# Table of formation energy and volume per atom for crystals of space group Immm

The table holds calculated formation energy and volume per atom for 7 crystals of space group Immm. The method was PBE, and the program was VASP 6.6.1.

| crystal | formation energy (eV/atom) | volume per atom (Å³) |
|---|---|---|
| Nd6Co2Sn | -0.23 | 27.9 |
| Au2Pd3 | -0.07 | 16.3 |
| YV2Fe10 | -0.07 | 12.9 |
| Pb7Se5S2 | -0.56 | 29.2 |
| La3Ga4Co4 | -0.29 | 19.2 |
| ZrNbSi2 | -0.45 | 17.0 |
| HfMoGe2 | -0.17 | 17.3 |

ZrNbSi2 and HfMoGe2 are almost alike in volume per atom, with 17.0 Å³ and 17.3 Å³. In formation energy they are clearly apart, with -0.45 eV/atom and -0.17 eV/atom. The volume per atom and the formation energy mostly move in opposite ways. A crystal with a larger volume per atom usually has a lower formation energy. The trend has exceptions. One is Nd6Co2Sn. Its volume per atom is 27.9 Å³, above the 17.0 Å³ of ZrNbSi2. But its formation energy, -0.23 eV/atom, is higher than the -0.45 eV/atom of ZrNbSi2.